## Density, formation energy and volume per atom for a set of crystals of space group I-42d that contain antimony

This entry covers 6 crystals of space group I-42d that contain antimony. Their density, formation energy and volume per atom were calculated with PET-OMat-S, using UPET. The mean atomic mass needs no calculation. The formula fixes it.

\begin{tabular}{lrrrr}
\hline
crystal & density (g/cm³) & mean atomic mass (u) & formation energy (eV/atom) & volume per atom (Å³) \\
\hline
CdSnSb2 & 5.4 & 118.66 & -0.0264 & 36.3 \\
ZnSnSb2 & 5.4 & 106.90 & -0.0503 & 32.8 \\
InAlSb2 & 4.8 & 96.33 & -0.1250 & 33.2 \\
ZnGeSb2 & 5.3 & 95.38 & -0.0034 & 29.6 \\
ZnSiSb2 & 4.9 & 84.25 & 0.0408 & 28.3 \\
MgSiSb2 & 4.0 & 73.98 & -0.0176 & 31.0 \\
\hline
\end{tabular}

A higher formation energy usually goes with a smaller volume per atom here. This is a tendency, not a strict rule. CdSnSb2 and ZnSnSb2 do not fit the tendency. The formation energy is -0.0264 eV/atom for CdSnSb2 and -0.0503 eV/atom for ZnSnSb2. The volume per atom is 36.3 Å³ for CdSnSb2 and 32.8 Å³ for ZnSnSb2, so the volume per atom of CdSnSb2 is larger.